Listed here are 10 crystals that contain nitrogen together with their density of states near the Fermi level, mean nearest-neighbour distance and formation energy, each value having been calculated at the LAK level in VASP.

\begin{tabular}{lrrrr}
\hline
crystal & structure & DOS within 0.2 eV of the Fermi level (states/eV per atom) & mean nearest-neighbour distance (Å) & formation energy (eV/atom) \\
\hline
VN & NiAs type & 0.30 & 2.067 & -1.18 \\
NbV2N3 & P-6 & 0.26 & 1.976 & -1.16 \\
InBiN2 & P4/mmm & 0.16 & 2.483 & 0.59 \\
Zr4HfN5 & I4/m & 0.34 & 2.276 & -1.83 \\
Ti3MoN4 & P-6m2 & 0.59 & 2.159 & -1.31 \\
ZrMoN2 & P-6m2 & 0.28 & 2.212 & -0.92 \\
ZrTi3NbN5 & I4mm & 0.38 & 2.142 & -1.64 \\
Hf2NbCN2 & Imm2 & 0.29 & 2.242 & -1.43 \\
ZrHf3N4 & Pm-3m & 0.31 & 2.283 & -1.81 \\
Ca2N & R-3m & 0.26 & 2.435 & -0.83 \\
\hline
\end{tabular}

The extremes of the density of states near the Fermi level in this set are Ti3MoN4, at 0.59 states/eV per atom, and InBiN2, at 0.16 states/eV per atom, the former being the highest and the latter the lowest. A higher formation energy is usually accompanied by a lower density of states near the Fermi level in this table. Not every crystal fits. Ti3MoN4 has a higher formation energy than ZrHf3N4 (-1.31 eV/atom against -1.81 eV/atom), but a higher density of states near the Fermi level (0.59 states/eV per atom against 0.31 states/eV per atom).